Values of effective hole mass and band gap are given for 13 crystals that contain germanium. They were obtained from PBE calculations run in VASP 6.6.1. Unlike the other columns, the mean atomic mass requires no calculation beyond the formula.

| crystal | structure | mean atomic mass (u) | hole mass (mₑ) | band gap (eV) |
|---|---|---|---|---|
| GePb4Te2Se3 | Cm | 139 | 0.21 | 0.481 |
| Ge2Bi2Te3S2 | Cm | 112 | 0.49 | 0.672 |
| CsGeIBr2 | P4/mmm | 98 | 0.07 | 0.611 |
| Mg2Ge2AsP3 | C2 | 45 | 0.24 | 1.306 |
| SiGePbO6 | P2 | 45 | 3.17 | 1.488 |
| Sc2GeSnO6 | R3 | 38 | 2.24 | 2.133 |
| Si14GeSn | P-4m2 | 37 | 0.21 | 0.327 |
| HfSi2GeO8 | R3m | 36 | 1.79 | 3.826 |
| HfSi2GeO8 | P3m1 | 36 | 1.79 | 3.907 |
| Si5Ge | P2/m | 36 | 0.20 | 0.541 |
| Si5GeSnC5 | R3 | 33 | 0.58 | 1.603 |
| ZrSi2GeO8 | Pm | 29 | 1.75 | 1.548 |
| Si3GeO8 | C2/m | 24 | 1.31 | 3.548 |

Extremes of effective hole mass: maximum 3.17 mₑ (SiGePbO6), minimum 0.07 mₑ (CsGeIBr2). Crystals with a larger band gap tend to have a larger effective hole mass. Counter to this, Si3GeO8 combines a larger band gap than SiGePbO6 (3.548 eV against 1.488 eV) with a smaller effective hole mass (1.31 mₑ against 3.17 mₑ). Crystals that contain oxygen (6 in the table) average 2.01 mₑ in effective hole mass, against 0.29 mₑ for the others.